Below are maximum shift of a host atom and gap between filled and empty levels of 14 selenium vacancies, calculated with PBE+D3(BJ) using the unnamed plane-wave code.

<table>
<tr><th>crystal</th><th>crystal structure</th><th>defect</th><th>max. shift of a host atom (Å)</th><th>gap between filled and empty levels (eV)</th></tr>
<tr><td>SiSe2</td><td>Ibam</td><td>Se vacancy, cell of 47 atoms</td><td>0.359</td><td>1.5</td></tr>
<tr><td>Al6Se5S</td><td>Cm</td><td>Se vacancy (site 1 of 5), cell of 35 atoms</td><td>0.358</td><td>0.9</td></tr>
<tr><td>WSe2</td><td>P6_3/mmc</td><td>Se vacancy, cell of 23 atoms</td><td>0.096</td><td>0.5</td></tr>
<tr><td>Ga3InSe4</td><td>P3m1</td><td>Se vacancy (site 4 of 4), cell of 31 atoms</td><td>0.276</td><td>0.5</td></tr>
<tr><td>WMoSeS3</td><td>P3m1</td><td>Se vacancy, cell of 23 atoms</td><td>0.081</td><td>0.5</td></tr>
<tr><td>Sb2Se3</td><td>Pnma</td><td>Se vacancy (2-fold site), cell of 39 atoms</td><td>0.220</td><td>0.4</td></tr>
<tr><td>WSeS</td><td>P6_3mc</td><td>Se vacancy, cell of 23 atoms</td><td>0.078</td><td>0.4</td></tr>
<tr><td>HfSn2Se2S4</td><td>P3m1</td><td>Se vacancy (next to 3 Sn), cell of 35 atoms</td><td>0.646</td><td>0.3</td></tr>
<tr><td>BiSbTe2Se</td><td>P1</td><td>Se vacancy (next to 2 Bi and 1 Sb), cell of 29 atoms</td><td>0.386</td><td>0.3</td></tr>
<tr><td>In8TeSe6S</td><td>Cm</td><td>Se vacancy (site 2 of 6), cell of 31 atoms</td><td>0.299</td><td>0.3</td></tr>
<tr><td>Bi4Te3Se3</td><td>Pm</td><td>Se vacancy (site 6 of 6), cell of 39 atoms</td><td>0.318</td><td>0.3</td></tr>
<tr><td>In4TeSeS2</td><td>P3m1</td><td>Se vacancy, cell of 31 atoms</td><td>0.262</td><td>0.1</td></tr>
<tr><td>HfSeS</td><td>P3m1</td><td>Se vacancy, +1.5% biaxial strain in the (0001) plane, cell of 26 atoms</td><td>0.320</td><td>0.0</td></tr>
<tr><td>Hf3TiSe4S4</td><td>P3m1</td><td>Se vacancy (site 3 of 4), cell of 47 atoms</td><td>0.268</td><td>0.0</td></tr>
</table>

At the top of the range in maximum shift of a host atom stands the Se vacancy in HfSn2Se2S4 with 0.646 Å. At the bottom stands the Se vacancy in WSeS with 0.078 Å. In this table, gap between filled and empty levels and maximum shift of a host atom show no clear relation. Averaged over the 3 crystals that contain tungsten, the maximum shift of a host atom is 0.085 Å. The remaining crystals average 0.337 Å.